Below are density of states near the Fermi level and Fermi velocity of 10 crystals of space group R3m that contain antimony. All values come from PBEsol calculations run in Quantum ESPRESSO 7.5.

| crystal | DOS within 0.2 eV of the Fermi level (states/eV per atom) | mean Fermi velocity (×10⁵ m/s) |
|---|---|---|
| VGe2Sb | 0.750 | 2.50 |
| AuSbAsCl | 0.657 | 4.90 |
| BSbN2 | 0.232 | 4.97 |
| NbSbF | 0.431 | 4.97 |
| AuSbAsBr | 0.629 | 5.30 |
| AuSbAsI | 0.616 | 5.80 |
| SiPbSb2 | 0.413 | 6.49 |
| PdSnSb2 | 0.403 | 7.10 |
| InBSbAs | 0.353 | 8.77 |
| AlSbPN | 0.230 | 12.54 |

The density of states near the Fermi level is highest for VGe2Sb and lowest for AlSbPN, at 0.750 states/eV per atom and 0.230 states/eV per atom. The Fermi velocity tends to fall as the density of states near the Fermi level rises, with some exceptions.

The comparison between SiPbSb2 and BSbN2 breaks the pattern. The density of states near the Fermi level is 0.413 states/eV per atom for SiPbSb2 and 0.232 states/eV per atom for BSbN2, but the Fermi velocity of SiPbSb2, 6.49 ×10⁵ m/s, is higher than the 4.97 ×10⁵ m/s found for BSbN2. Mean density of states near the Fermi level: 0.634 states/eV per atom for the 3 crystals that contain gold, 0.402 states/eV per atom for the rest.

Caveat: the calculations say nothing on whether all these crystals can be made, and some are paper crystals only.